Calculated values of refractive index at 589 nm and median optical transition energy for 9 crystals that contain oxygen follow. Method: G0W0+BSE. Program: VASP. The crystal structures were relaxed beforehand with HSE06. Unlike the other columns, the mean atomic mass follows directly from the formula.

\begin{tabular}{lrrrr}
\hline
crystal & structure & refractive index at 589 nm & mean atomic mass (u) & median optical transition energy (eV) \\
\hline
SiGeO4 & I-4 & 1.55 & 27.5 & 12.22 \\
TiGeO4 & I-4 & 1.65 & 30.7 & 8.31 \\
GeSnO4 & I-4 & 1.67 & 42.6 & 9.77 \\
GeCO4 & I-4 & 1.71 & 24.8 & 12.55 \\
YAlO3 & cubic perovskite & 2.14 & 32.8 & 8.81 \\
BaO & NiAs type & 2.21 & 76.7 & 7.03 \\
Ba2BiSbO6 & R-3 & 2.31 & 70.1 & 7.40 \\
Ba2TaBiO6 & C2/m & 2.38 & 76.1 & 6.57 \\
ZrSnPb2O6 & P4/mmm & 2.68 & 72.0 & 5.65 \\
\hline
\end{tabular}

In most cases, the median optical transition energy is lower where the refractive index at 589 nm is higher. GeCO4 runs against this: its refractive index at 589 nm is higher than that of TiGeO4 (1.71 against 1.65), yet its median optical transition energy is higher (12.55 eV against 8.31 eV). The highest refractive index at 589 nm belongs to ZrSnPb2O6, at 2.68. The lowest refractive index at 589 nm belongs to SiGeO4, at 1.55.